**Films with (100) faces: mean nearest-neighbour distance and surface energy**

Listed below are the mean nearest-neighbour distance and surface energy of 17 films with (100) faces. All values were obtained from calculations with SevenNet-l3i5 in SevenNet.

```
crystal            crystal structure    film  mean nearest-neighbour distance (Å)  surface energy (J/m²)
ScAlO3(100)                     C2/m  18.5 Å                                1.841                  0.557
Sc2Ni2Sn(100)                 P4/mbm   7.1 Å                                2.574                  1.248
Co3Pd(100)                      Imm2   7.7 Å                                2.369                  2.131
HfSi(100)                       Pnma  10.3 Å                                2.578                  2.241
LaFeSi(100)                   P4/nmm   6.1 Å                                2.444                  1.038
Al2Ga3As2P3(100)                Imm2   5.9 Å                                2.379                  0.757
Cd2SiSnP4(100)                   I-4  14.4 Å                                2.372                  0.650
ZrHfO4(100)                     Pmmn   7.1 Å                                2.034                  0.887
Zn2CdO3(100)                  Cmc2_1  15.4 Å                                2.008                  0.844
TaAl2Ni(100)                   I-4m2   3.7 Å                                2.540                  1.805
Ni2Pt(100)                      Immm   4.0 Å                                2.438                  2.234
Co2NiSi6(100)                   Immm   7.6 Å                                2.309                  1.473
V8N(100)                    P4_2/mnm  12.9 Å                                2.194                  2.517
Ca3Al2GaSb(100)                 Imm2   4.3 Å                                2.891                  0.603
AlGaAg2As2I2(100)                 C2  15.3 Å                                2.526                  0.311
LiCu2P2(100)                  I4/mmm   5.8 Å                                2.315                  0.621
Ga2O3(100)                      C2/m  12.1 Å                                1.886                  0.436
```

- Of the crystals listed, Ca3Al2GaSb(100) has the largest mean nearest-neighbour distance, at 2.891 Å, and ScAlO3(100) the smallest, at 1.841 Å.
- No clear relation between the mean nearest-neighbour distance and the surface energy is seen in this table.
- A similar mean nearest-neighbour distance does not imply a similar surface energy: LaFeSi(100) and Ni2Pt(100), at 2.444 Å and 2.438 Å, have a surface energy of 1.038 J/m² and 2.234 J/m² respectively.